## Table of band gap and volume per atom for crystals of three elements

VASP 6.6.1 was used to calculate the band gap and volume per atom of 9 crystals of three elements with revPBE+U, and the results were entered in the table.

| crystal | band gap (eV) | volume per atom (Å³) |
|---|---|---|
| YRh3C (Pm-3m) | 0.0 | 14.716 |
| Mg3ZnO4 (R-3m) | 3.6 | 9.712 |
| Mg3ZnO4 (P4/mmm) | 3.3 | 9.714 |
| Mg3ZnO4 (Pm-3m) | 3.0 | 9.709 |
| DyRh3C (Pm-3m) | 0.0 | 14.755 |
| Mg3ZnO4 (Cmmm) | 3.7 | 9.710 |
| LuRh3C (Pm-3m) | 0.0 | 14.370 |
| ErRh3C (Pm-3m) | 0.0 | 14.629 |
| Zn2TeS (P3m1) | 0.6 | 24.727 |

The crystals with the larger volume per atom generally had the smaller band gap. The tendency did not hold for Zn2TeS and LuRh3C. With a larger volume per atom (24.727 Å³ against 14.370 Å³), Zn2TeS nevertheless had the larger band gap of the two (0.6 eV against 0.0 eV). Divided into the 4 crystals that contain oxygen and the remaining ones, the table gave mean values of band gap of 3.4 eV and 0.1 eV.